## Calculated band gaps for crystals of space group Cm that contain tellurium

For 9 crystals of space group Cm that contain tellurium, we calculated the band gaps with LDA in SIESTA, and the results are listed in the table. Keep in mind that the structures were not relaxed with the same method: the relaxation was done with PBEsol. Do not confuse the mean atomic mass with the calculated values. It is taken from the formula. Band gaps calculated with LDA are usually smaller than measured ones. A word of caution: whether all of these crystals can be made is not something these calculations reveal. Some exist only on paper.

| crystal | band gap (eV) | mean atomic mass (u) |
|---|---|---|
| SnPb3Te2Se2 | 0.00 | 144.2 |
| Cd3HgTe4 | 0.24 | 131.0 |
| ZnCd2HgTe4 | 0.00 | 125.1 |
| Ge2Sb2Te5 | 0.00 | 114.1 |
| MnCdTeSe | 0.44 | 93.5 |
| Ge4Te2SeS | 0.26 | 82.1 |
| Ge2TeS | 0.46 | 76.2 |
| Ge3TeSeS | 0.37 | 76.1 |
| Ge8TeSe2S5 | 0.28 | 64.2 |

The mean band gap is 0.34 eV for the 4 crystals that contain sulfur and 0.14 eV for all the others. In most cases, going to a crystal with a higher mean atomic mass brings a smaller band gap. Cd3HgTe4 and Ge2Sb2Te5 run against this: Cd3HgTe4 has the higher mean atomic mass (131.0 u against 114.1 u), yet its band gap is larger (0.24 eV against 0.00 eV).